**Crystals of space group R3m: Fermi velocity and density of states near the Fermi level**

The table lists the Fermi velocity and density of states near the Fermi level of 14 crystals of space group R3m. All values were calculated with PBE in VASP 6.6.1. Before these calculations, the structures were relaxed with a different method, PBEsol.

| crystal | mean Fermi velocity (×10⁵ m/s) | DOS within 0.2 eV of the Fermi level (states/eV per atom) |
|---|---|---|
| CdCoTe2 | 3.173 | 0.704 |
| BiSe3 | 6.193 | 0.700 |
| BiTe3 | 7.118 | 0.688 |
| HfVSiC | 2.960 | 0.664 |
| RuSnAs2 | 4.738 | 0.601 |
| CdCuSe2 | 4.114 | 0.560 |
| HfTaSiC | 4.443 | 0.559 |
| BiS3 | 4.034 | 0.529 |
| HfWSiC | 3.894 | 0.392 |
| NaTiIN | 1.874 | 0.392 |
| InCuO2 | 1.892 | 0.381 |
| TaGe2B | 7.441 | 0.297 |
| CdSiAs2 | 3.773 | 0.290 |
| BSbN2 | 4.975 | 0.228 |

The lowest Fermi velocity belongs to NaTiIN (1.874 ×10⁵ m/s). The highest belongs to TaGe2B (7.441 ×10⁵ m/s). There is no clear trend between the Fermi velocity and the density of states near the Fermi level among these crystals. The 3 crystals that contain bismuth have a mean Fermi velocity of 5.782 ×10⁵ m/s. The others have a mean of 3.934 ×10⁵ m/s.